## Fermi velocity, mean nearest-neighbour distance and density of states near the Fermi level of crystals that contain germanium

For 6 crystals that contain germanium, we calculated the Fermi velocity, mean nearest-neighbour distance and density of states near the Fermi level. The calculations used LDA and were carried out in ABINIT.

```
crystal          mean Fermi velocity (×10⁵ m/s)  mean nearest-neighbour distance (Å)  DOS within 0.2 eV of the Fermi level (states/eV per atom)
GeSnPb2 (P-4m2)                            7.03                               2.7684                                                       0.19
CaGe2 (R-3m)                               4.53                               2.6799                                                       0.19
WGe2 (I4/mmm)                              4.70                               2.6553                                                       0.28
Li2AgGe (F-43m)                            9.73                               2.6376                                                       0.26
Li2AuGe (F-43m)                            9.91                               2.6280                                                       0.25
Li2CuGe (F-43m)                            9.66                               2.5044                                                       0.25
```

- The mean nearest-neighbour distance spans a range from 2.5044 Å for Li2CuGe to 2.7684 Å for GeSnPb2.
- Look down the table, and a pattern appears. A larger mean nearest-neighbour distance generally goes with a lower Fermi velocity.
- Compare GeSnPb2 with CaGe2. The mean nearest-neighbour distance is 2.7684 Å for GeSnPb2 and 2.6799 Å for CaGe2. The Fermi velocity is 7.03 ×10⁵ m/s for GeSnPb2 and 4.53 ×10⁵ m/s for CaGe2. So GeSnPb2 has the larger mean nearest-neighbour distance but the higher Fermi velocity.